**Computed lattice parameter b, volume per atom, lattice parameter c and formation energy of crystals of space group Cmmm that contain nitrogen**

This table collects calculated lattice parameter b, volume per atom, lattice parameter c and formation energy for 6 crystals of space group Cmmm that contain nitrogen. The method throughout is PBEsol, and the program is ABINIT.

| crystal | b (Å) | volume per atom (Å³) | c (Å) | formation energy (eV/atom) |
|---|---|---|---|---|
| ScAlIn2N4 | 8.95 | 11.265 | 3.1815 | -0.655 |
| ScAlGa2N4 | 8.46 | 9.582 | 3.0156 | -0.939 |
| Y2ScAlN4 | 9.40 | 12.406 | 3.2464 | -1.556 |
| Ti3NbN4 | 8.50 | 9.618 | 3.0049 | -1.785 |
| ZrTi3N4 | 8.61 | 9.960 | 3.0451 | -1.925 |
| HfTi3N4 | 8.58 | 9.868 | 3.0398 | -1.942 |

The lattice parameter c ranges from 3.0049 Å for Ti3NbN4 to 3.2464 Å for Y2ScAlN4. As a rule, crystals with a larger volume per atom also have a larger lattice parameter c, though the tendency is not strict. Compare Ti3NbN4 with ScAlGa2N4: the volume per atom of Ti3NbN4 is larger (9.618 Å³ against 9.582 Å³), while its lattice parameter c is smaller (3.0049 Å against 3.0156 Å). This runs against the tendency. For the 3 crystals that contain titanium, the mean lattice parameter c comes to 3.0299 Å. The remaining crystals give a mean of 3.1478 Å.